Calculated with PBEsol in VASP 6.6.1, the Fermi velocity, density of states near the Fermi level, maximum atomic spin moment and lattice parameter a of 10 crystals with the Heusler structure are collected in the table below.

```
crystal  mean Fermi velocity (×10⁵ m/s)  DOS within 0.2 eV of the Fermi level (states/eV per atom)  max. spin moment of an atom (μB)   a (Å)
MnPt2Sb                             5.6                                                       0.58                              3.83  6.4133
FeNi2Si                             3.4                                                       0.85                              2.62  5.5761
FeOs2Sn                             3.0                                                       0.91                              2.98  6.1865
FeCoPt2                             2.5                                                       1.45                              2.99  5.9743
MnCoSn2                             2.2                                                       1.48                              2.53  6.3099
AlCo2Ag                             2.1                                                       1.27                              0.71  5.8449
Co2NiSi                             2.1                                                       1.33                              0.80  5.4872
CrCo2Ge                             1.9                                                       0.62                              2.09  5.6579
CrGaCo2                             1.3                                                       1.01                              1.54  5.6411
TmInCu2                             1.2                                                       2.47                              1.42  6.5279
```

Among these crystals, MnPt2Sb has the largest maximum atomic spin moment, at 3.83 μB, while AlCo2Ag has the smallest, at 0.71 μB. The maximum atomic spin moment and the Fermi velocity tend to rise together: crystals with a larger maximum atomic spin moment mostly show a higher Fermi velocity. The tendency does not hold for CrGaCo2 and AlCo2Ag. Of the two, CrGaCo2 has the larger maximum atomic spin moment (1.54 μB against 0.71 μB), while its Fermi velocity is lower: 1.3 ×10⁵ m/s against 2.1 ×10⁵ m/s. A further case runs counter to this pattern. Of the two, FeCoPt2 has the larger maximum atomic spin moment (2.99 μB, against 2.62 μB for FeNi2Si), and still its Fermi velocity is lower, with 2.5 ×10⁵ m/s compared with 3.4 ×10⁵ m/s. Of the entries, 3 contain iron, and their mean maximum atomic spin moment is 2.86 μB, compared with 1.85 μB for the remaining crystals.